Crystals that contain indium compared by maximum zone-centre phonon frequency without LO shift and volume per atom

Calculations with PBE in the unnamed code give the maximum zone-centre phonon frequency without LO shift and volume per atom of the 16 crystals that contain indium collected in the table.

```json
[
  {"crystal": "Cs2InCuI6", "structure": "Fm-3m", "max. phonon at Γ, no LO shift (cm⁻¹)": 111.3, "volume per atom (Å³)": 40.912},
  {"crystal": "In3Ag5", "structure": "P-3m1", "max. phonon at Γ, no LO shift (cm⁻¹)": 154.9, "volume per atom (Å³)": 21.141},
  {"crystal": "InPt3", "structure": "Cu3Au type", "max. phonon at Γ, no LO shift (cm⁻¹)": 173.9, "volume per atom (Å³)": 16.595},
  {"crystal": "Ca3In2", "structure": "P4/mbm", "max. phonon at Γ, no LO shift (cm⁻¹)": 179.1, "volume per atom (Å³)": 32.067},
  {"crystal": "InCuSe2", "structure": "P-4m2", "max. phonon at Γ, no LO shift (cm⁻¹)": 195.9, "volume per atom (Å³)": 25.429},
  {"crystal": "In3SbAs2", "structure": "Pm", "max. phonon at Γ, no LO shift (cm⁻¹)": 201.9, "volume per atom (Å³)": 31.820},
  {"crystal": "In4CdAs4Te", "structure": "R3m", "max. phonon at Γ, no LO shift (cm⁻¹)": 208.4, "volume per atom (Å³)": 30.828},
  {"crystal": "InMo3Te3", "structure": "P6_3/m", "max. phonon at Γ, no LO shift (cm⁻¹)": 267.8, "volume per atom (Å³)": 26.452},
  {"crystal": "InTlP2", "structure": "R3m", "max. phonon at Γ, no LO shift (cm⁻¹)": 298.4, "volume per atom (Å³)": 27.486},
  {"crystal": "AlIn3P4", "structure": "P-43m", "max. phonon at Γ, no LO shift (cm⁻¹)": 379.0, "volume per atom (Å³)": 24.886},
  {"crystal": "In2CuO4", "structure": "spinel", "max. phonon at Γ, no LO shift (cm⁻¹)": 509.8, "volume per atom (Å³)": 13.198},
  {"crystal": "Y2Sc3InN6", "structure": "C2/m", "max. phonon at Γ, no LO shift (cm⁻¹)": 581.1, "volume per atom (Å³)": 12.846},
  {"crystal": "Ga3InN4", "structure": "Amm2", "max. phonon at Γ, no LO shift (cm⁻¹)": 646.9, "volume per atom (Å³)": 12.803},
  {"crystal": "AlGaIn2N4", "structure": "Cm", "max. phonon at Γ, no LO shift (cm⁻¹)": 671.0, "volume per atom (Å³)": 13.562},
  {"crystal": "InAlN2", "structure": "R3m", "max. phonon at Γ, no LO shift (cm⁻¹)": 698.1, "volume per atom (Å³)": 13.271},
  {"crystal": "In5BN6", "structure": "Pmm2", "max. phonon at Γ, no LO shift (cm⁻¹)": 943.5, "volume per atom (Å³)": 14.164}
]
```

No crystal in the table exceeds Cs2InCuI6 in volume per atom, which reaches 40.912 Å³ there, and none falls below Ga3InN4, at 12.803 Å³. As a rule, though not always, the crystals whose maximum zone-centre phonon frequency without LO shift is higher are those whose volume per atom is smaller. An exception is In4CdAs4Te: its maximum zone-centre phonon frequency without LO shift is higher than that of In3Ag5 (208.4 cm⁻¹ against 154.9 cm⁻¹), yet its volume per atom is larger (30.828 Å³ against 21.141 Å³).

The calculations leave open whether each of these crystals can be made, and some of them have so far existed only on paper.